# Point defects in crystals that contain nitrogen: calculated maximum shift of a host atom and defect formation energy

Using PBEsol in the unnamed plane-wave code, we computed the maximum shift of a host atom and defect formation energy of 13 point defects in crystals that contain nitrogen. The table summarizes what came out.

```json
[
  {"crystal": "HfVN2", "crystal structure": "P-6m2", "defect": "Hf interstitial, cell of 33 atoms", "max. shift of a host atom (Å)": 0.3, "defect formation energy (eV)": 4.72},
  {"crystal": "ZrCr2N3", "crystal structure": "I4/mmm", "defect": "Zr vacancy, cell of 23 atoms", "max. shift of a host atom (Å)": 0.2, "defect formation energy (eV)": 4.64},
  {"crystal": "Sc3GeN2", "crystal structure": "P6_3/mmc", "defect": "Sc vacancy (3-fold site), cell of 35 atoms", "max. shift of a host atom (Å)": 0.2, "defect formation energy (eV)": 4.41},
  {"crystal": "YInN2", "crystal structure": "P4/mmm", "defect": "In vacancy, cell of 31 atoms", "max. shift of a host atom (Å)": 0.2, "defect formation energy (eV)": 3.80},
  {"crystal": "Ta5NbN6", "crystal structure": "Pm", "defect": "N vacancy (site 1 of 6), cell of 23 atoms", "max. shift of a host atom (Å)": 0.1, "defect formation energy (eV)": 3.53},
  {"crystal": "Zr5HfN6", "crystal structure": "C2/m", "defect": "Zr vacancy (site 2 of 3), cell of 23 atoms", "max. shift of a host atom (Å)": 0.1, "defect formation energy (eV)": 3.33},
  {"crystal": "Ti7NbN8", "crystal structure": "C2/m", "defect": "N vacancy (site 4 of 4), cell of 31 atoms", "max. shift of a host atom (Å)": 0.1, "defect formation energy (eV)": 2.39},
  {"crystal": "WMoN2", "crystal structure": "P3m1", "defect": "N vacancy (next to 3 Mo and 1 W), cell of 35 atoms", "max. shift of a host atom (Å)": 0.1, "defect formation energy (eV)": 1.53},
  {"crystal": "TiNbCN", "crystal structure": "R3m", "defect": "Nb-on-Ti antisite, cell of 28 atoms", "max. shift of a host atom (Å)": 0.0, "defect formation energy (eV)": 1.06},
  {"crystal": "RuWN", "crystal structure": "P4/nmm", "defect": "N vacancy, cell of 23 atoms", "max. shift of a host atom (Å)": 0.1, "defect formation energy (eV)": 0.67},
  {"crystal": "InN", "crystal structure": "rock salt", "defect": "O interstitial, cell of 33 atoms", "max. shift of a host atom (Å)": 0.7, "defect formation energy (eV)": 0.31},
  {"crystal": "TaNbCN", "crystal structure": "Pmm2", "defect": "H interstitial, cell of 33 atoms", "max. shift of a host atom (Å)": 0.1, "defect formation energy (eV)": -0.11},
  {"crystal": "Al2In5P5N2", "crystal structure": "Imm2", "defect": "P-on-N antisite (next to 2 Al and 2 In), cell of 28 atoms", "max. shift of a host atom (Å)": 0.4, "defect formation energy (eV)": -0.50}
]
```

Of the crystals listed, the Hf interstitial in HfVN2 has the highest defect formation energy (4.72 eV) and the P-on-N antisite in Al2In5P5N2 has the lowest defect formation energy (−0.50 eV). The defect formation energy and the maximum shift of a host atom of these crystals do not follow each other in any clear way.

The defect energies are for neutral defects, with atoms exchanged against the pure elements.